**A table of shear modulus, volume per atom, minimum optical phonon frequency and Poisson's ratio for crystals that contain nitrogen**

For this exercise we took 14 crystals that contain nitrogen and calculated their shear modulus, volume per atom, minimum optical phonon frequency and Poisson's ratio with SevenNet-l3i5, using SevenNet 0.13.0. The results are in the table.

```
crystal	shear modulus (GPa)	volume per atom (Å³)	min. optical phonon at Γ (cm⁻¹)	Poisson's ratio
Y6ScGaN8 (C2/m)	92.40	13.808	24.53	0.264
TaNb2CN2 (Cm)	157.60	11.244	141.46	0.272
Sc2Al2InN5 (C2/m)	97.60	10.700	-74.65	0.277
Hf3Ti5N8 (P-4m2)	130.67	10.502	100.39	0.286
Hf3Ti5N8 (P4/mmm)	133.02	10.502	96.94	0.288
Zr3HfTi2N6 (P-3m1)	124.82	11.304	77.81	0.288
Zr2Hf3B4N (R3m)	92.82	13.845	80.70	0.294
Hf2Ta3NbN6 (P-6m2)	139.34	11.120	55.97	0.296
ZrHf3N4 (Pm-3m)	119.82	11.811	117.31	0.299
YScGaN3 (P3m1)	74.61	12.063	92.20	0.324
ZrCrN2 (P4/mmm)	86.74	10.942	-182.00	0.331
Zr2HfCrN4 (R3m)	73.78	11.294	82.36	0.340
Sc6AsN5 (P31m)	28.45	16.009	112.77	0.381
TiTaN2 (P3m1)	35.66	12.682	112.74	0.422
```

Next we compared the Poisson's ratio with the shear modulus. Crystals with a higher Poisson's ratio mostly had a lower shear modulus, though not in every case. Not all crystals followed this. Compared with Y6ScGaN8, Hf2Ta3NbN6 had a higher Poisson's ratio, 0.296 against 0.264, and still a higher shear modulus, 139.34 GPa against 92.40 GPa. The highest Poisson's ratio in the table belonged to TiTaN2, with 0.422, and the lowest to Y6ScGaN8, with 0.264. In the table above, a negative phonon frequency stood for an imaginary frequency. Such a value showed that the structure was not stable in this form.